Values of effective hole mass, mean nearest-neighbour distance and effective electron mass were computed with r2SCAN+rVV10 in VASP for 14 crystals of four elements. They are listed below.

| crystal | structure | hole mass (mₑ) | mean nearest-neighbour distance (Å) | electron mass (mₑ) |
|---|---|---|---|---|
| Zn3CdSeS3 | R3m | 0.4 | 2.38 | 0.168 |
| CdPbTeSe | P3m1 | 0.5 | 2.77 | 0.350 |
| InBSbP | R3m | 0.2 | 2.19 | 0.312 |
| HfTi2GeO8 | Pmm2 | 2.0 | 1.89 | 0.536 |
| Zn3Bi2S2Cl8 | C2/m | 1.6 | 2.54 | 0.761 |
| Mg2AsPSe6 | R3 | 0.9 | 2.35 | 0.601 |
| CdPbSeS | R3m | 0.5 | 2.82 | 0.233 |
| MgPbTeSe | P3m1 | 0.5 | 2.71 | 0.375 |
| WMo3Te6Se2 | P3m1 | 0.7 | 2.67 | 0.779 |
| Rb2Al2Sb2O7 | P-3m1 | 3.9 | 1.98 | 0.681 |
| AlB2PN2 | I-4m2 | 0.4 | 1.77 | 0.351 |
| HfSn2Se3S3 | Cm | 0.5 | 2.60 | 0.697 |
| KMgBO3 | P6_3/mmc | 1.3 | 1.72 | 0.456 |
| BeCdSeS | P3m1 | 0.4 | 2.29 | 0.190 |

Of all crystals in the table, CdPbSeS has the largest mean nearest-neighbour distance, at 2.82 Å. KMgBO3 has the smallest, at 1.72 Å. A clear trend of the mean nearest-neighbour distance with the effective hole mass is not found for these crystals. These results do not indicate whether every listed crystal can be made. Some of the crystals exist only on paper.